Overview of the calculated minimum direct gap and electron affinity of films that contain fluorine

The table collects the calculated minimum direct gap and electron affinity of 9 films that contain fluorine, obtained with LDA as implemented in VASP.

| crystal | crystal structure | film | minimum direct gap (eV) | electron affinity (eV) |
|---|---|---|---|---|
| NaYF4(11-20) | – | 8 Å, Y at the surface | 6.12 | 1.595 |
| Sr2CaF6(11-20) | P-3m1 | 5.9 Å | 5.50 | 1.125 |
| RbLaF4(11-20) | R-3m | 6.2 Å | 5.73 | 1.395 |
| Zn3Hg3H2F10(100) | – | 10 Å, H at the surface | 1.48 | 5.608 |
| Na2YScF8(11-20) | – | 8 Å, Sc at the surface | 6.43 | 2.071 |
| ZnHgF4(100) | – | 10 Å, F at the surface | 1.58 | 6.591 |
| LiF(001) | rock salt | 9.8 Å | 7.24 | 0.858 |
| Na2YSbF8(11-20) | – | 8 Å, Sb at the surface | 4.69 | 2.089 |
| CdF2(110) | fluorite | 7.5 Å | 3.17 | 4.779 |

An inverse relation between electron affinity and minimum direct gap is seen: the crystals with a larger electron affinity mostly show a smaller minimum direct gap. An exception to this tendency is provided by Na2YScF8(11-20) and Sr2CaF6(11-20): Na2YScF8(11-20) has the larger electron affinity of the two (2.071 eV against 1.125 eV), yet its minimum direct gap (6.43 eV) is larger than that of Sr2CaF6(11-20) (5.50 eV). Values of the electron affinity range from 0.858 eV for LiF(001) to 6.591 eV for ZnHgF4(100).